**Calculated mean nearest-neighbour distance, minimum direct gap and minimum optical phonon frequency for crystals of space group I4/mmm**

Calculations with AM05 in SIESTA 5.4.2 supplied the mean nearest-neighbour distance, minimum direct gap and minimum optical phonon frequency for the 7 crystals of space group I4/mmm listed here. No calculation was needed for the mean atomic mass, which is fixed by the composition of each crystal.

<table>
<tr><th>crystal</th><th>mean nearest-neighbour distance (Å)</th><th>mean atomic mass (u)</th><th>minimum direct gap (eV)</th><th>min. optical phonon at Γ (cm⁻¹)</th></tr>
<tr><td>Li2SiN2</td><td>1.81</td><td>14.0</td><td>1.738</td><td>219.61</td></tr>
<tr><td>Li2GeN2</td><td>1.87</td><td>22.9</td><td>2.273</td><td>164.49</td></tr>
<tr><td>Sc2SeO2</td><td>2.27</td><td>40.2</td><td>2.001</td><td>27.95</td></tr>
<tr><td>YSc2InN4</td><td>2.31</td><td>43.7</td><td>0.570</td><td>104.64</td></tr>
<tr><td>SrCu2S2</td><td>2.53</td><td>55.8</td><td>1.038</td><td>90.45</td></tr>
<tr><td>Cu2PbS2</td><td>2.53</td><td>79.7</td><td>0.206</td><td>28.00</td></tr>
<tr><td>Ag2SnBr4Cl2</td><td>2.74</td><td>80.6</td><td>1.096</td><td>-96.44</td></tr>
</table>

Among these crystals, Li2SiN2 has the highest minimum optical phonon frequency, at 219.61 cm⁻¹, and Ag2SnBr4Cl2 the lowest, at -96.44 cm⁻¹. Crystals with a higher mean atomic mass tend, on the whole, to have a lower minimum optical phonon frequency. The tendency does not hold everywhere. For SrCu2S2, the mean atomic mass is 55.8 u, above the 40.2 u of Sc2SeO2, but the minimum optical phonon frequency of SrCu2S2, 90.45 cm⁻¹, is higher than that of Sc2SeO2, 27.95 cm⁻¹. Averaged over the 3 crystals that contain nitrogen, the minimum optical phonon frequency is 162.91 cm⁻¹. For the remainder, the average is 12.49 cm⁻¹.

Negative numbers in this table of phonon frequencies represent imaginary frequencies. Their appearance tells us that the structure is not stable as it stands.